Below are 9 films that contain oxygen. For each one, the table shows the mean nearest-neighbour distance, band gap, ionisation energy and surface energy that come out of our r2SCAN calculations in VASP 6.6.1.

```json
[
  {"crystal": "Cu2O(111)", "crystal structure": "Pn-3m", "film": "7.3 Å", "mean nearest-neighbour distance (Å)": 1.837, "band gap (eV)": 0.8, "ionisation energy (eV)": 4.87, "surface energy (J/m²)": 0.99},
  {"crystal": "ZnO(10-10)", "crystal structure": "wurtzite", "film": "11.4 Å", "mean nearest-neighbour distance (Å)": 1.922, "band gap (eV)": 1.3, "ionisation energy (eV)": 5.88, "surface energy (J/m²)": 1.12},
  {"crystal": "RbO(100)", "crystal structure": "Immm", "film": "10.4 Å", "mean nearest-neighbour distance (Å)": 2.150, "band gap (eV)": 1.5, "ionisation energy (eV)": 2.13, "surface energy (J/m²)": 0.46},
  {"crystal": "MgZnO2(11-20)", "crystal structure": "R3m", "film": "9.7 Å", "mean nearest-neighbour distance (Å)": 1.923, "band gap (eV)": 2.4, "ionisation energy (eV)": 5.68, "surface energy (J/m²)": 1.35},
  {"crystal": "TiO2(110)", "crystal structure": "rutile", "film": "13.0 Å", "mean nearest-neighbour distance (Å)": 1.872, "band gap (eV)": 2.5, "ionisation energy (eV)": 7.73, "surface energy (J/m²)": 0.65},
  {"crystal": "SiO2(001)", "crystal structure": "C2/c", "film": "13.7 Å", "mean nearest-neighbour distance (Å)": 1.586, "band gap (eV)": 2.6, "ionisation energy (eV)": 7.03, "surface energy (J/m²)": 2.38},
  {"crystal": "Ta2O5(001)", "crystal structure": "C2/c", "film": "13.4 Å", "mean nearest-neighbour distance (Å)": 1.878, "band gap (eV)": 3.2, "ionisation energy (eV)": 8.75, "surface energy (J/m²)": 1.78},
  {"crystal": "HfO2(100)", "crystal structure": "P4_2/nmc", "film": "7.1 Å", "mean nearest-neighbour distance (Å)": 2.004, "band gap (eV)": 4.3, "ionisation energy (eV)": 6.12, "surface energy (J/m²)": 1.26},
  {"crystal": "LaNbO4(001)", "crystal structure": "I4_1/a", "film": "5.9 Å", "mean nearest-neighbour distance (Å)": 1.944, "band gap (eV)": 4.7, "ionisation energy (eV)": 7.05, "surface energy (J/m²)": 0.77}
]
```

If we scan the band gap column, LaNbO4(001) comes out on top and Cu2O(111) ends up at the bottom. When the ionisation energy goes up, the band gap mostly goes up with it. TiO2(110) breaks this: its ionisation energy is 7.73 eV against 6.12 eV for HfO2(100), so it has the higher ionisation energy, yet its band gap of 2.5 eV is smaller than the 4.3 eV of HfO2(100). Now look at Ta2O5(001) and LaNbO4(001), which give another exception. The ionisation energy of Ta2O5(001) is higher (8.75 eV versus 7.05 eV), but its band gap comes out smaller than that of LaNbO4(001) (3.2 eV versus 4.7 eV). With 7.03 eV for SiO2(001) and 7.05 eV for LaNbO4(001), the ionisation energy barely differs, yet we get 2.6 eV and 4.7 eV for the band gap.